**Data set of change in volume per atom and distance to the site's neighbours for indium-doped crystals**

Each row of the table is one of 10 indium-doped crystals, and the columns give the change in volume per atom and distance to the site's neighbours. All values come from calculations with SevenNet-0+D3(BJ), run in SevenNet.

```
crystal    crystal structure                                                               defect  change in volume (%)  mean distance to neighbours (Å)
MoTeSe                  Pmma                                           In-doped, cell of 24 atoms                 2.057                            2.811
ZrSnSe4                P-3m1                                           In-doped, cell of 24 atoms                 0.385                            2.739
MoSe2               P6_3/mmc                                           In-doped, cell of 24 atoms                 2.398                            2.665
SnS2               CdI2 type                                           In-doped, cell of 27 atoms                 0.093                            2.633
SrF2                fluorite                                           In-doped, cell of 24 atoms                −0.953                            2.516
AlGa5P6                 P3m1                                           In-doped, cell of 36 atoms                 1.363                            2.506
Al3Ga3Fe2               P2/m                                           In-doped, cell of 32 atoms                 0.954                            2.487
CdSbO3                    R3                                           In-doped, cell of 40 atoms                −1.042                            2.185
SiC                    I-4m2  In-doped, +0.5% biaxial strain in the (001) plane, cell of 32 atoms                 2.473                            2.132
HfSiO4                 F-43m                                           In-doped, cell of 24 atoms                 9.212                            2.015
```

There is no clear connection between the distance to the site's neighbours and the change in volume per atom among these crystals. For the 3 crystals in the table that contain selenium, the distance to the site's neighbours averages 2.738 Å, while the remaining crystals average 2.353 Å.